## Calculated formation energy and lattice parameter a for crystals of space group P3m1

Below are 10 crystals of space group P3m1. For each one, the table gives formation energy and lattice parameter a. The values come from PBE+D3(BJ) calculations in GPAW 26.7.0.

| crystal | formation energy (eV/atom) | a (Å) |
|---|---|---|
| GaInBi2 | 0.0911 | 4.608 |
| AgSbI2Cl2 | -0.4576 | 4.301 |
| Sb2TeSe | -0.1583 | 4.182 |
| Ga3SbAs2 | -0.2152 | 4.135 |
| Cu2SbCl | 0.0113 | 3.945 |
| TiPtTe2Se2 | -0.6025 | 3.782 |
| ZrNbSn4Se6S6 | -0.6834 | 3.668 |
| Zr4Se3S5 | -1.5591 | 3.667 |
| TiSnTeS3 | -0.8099 | 3.604 |
| TiMoTe3S | -0.6273 | 3.493 |

GaInBi2 has the highest formation energy, at 0.0911 eV/atom. Zr4Se3S5 has the lowest, at -1.5591 eV/atom. Compare formation energy and lattice parameter a. In most cases, the crystal with the higher formation energy also has the larger lattice parameter a. Compare Cu2SbCl with AgSbI2Cl2. Cu2SbCl has the higher formation energy: 0.0113 eV/atom against -0.4576 eV/atom. Its lattice parameter a is smaller, though: 3.945 Å against 4.301 Å. A further exception is TiMoTe3S compared with Zr4Se3S5. TiMoTe3S has a higher formation energy (-0.6273 eV/atom vs. -1.5591 eV/atom), but its lattice parameter a is smaller (3.493 Å vs. 3.667 Å). Group the crystals. 4 of them contain sulfur, with a mean formation energy of -0.9199 eV/atom. The others give a mean of -0.2219 eV/atom.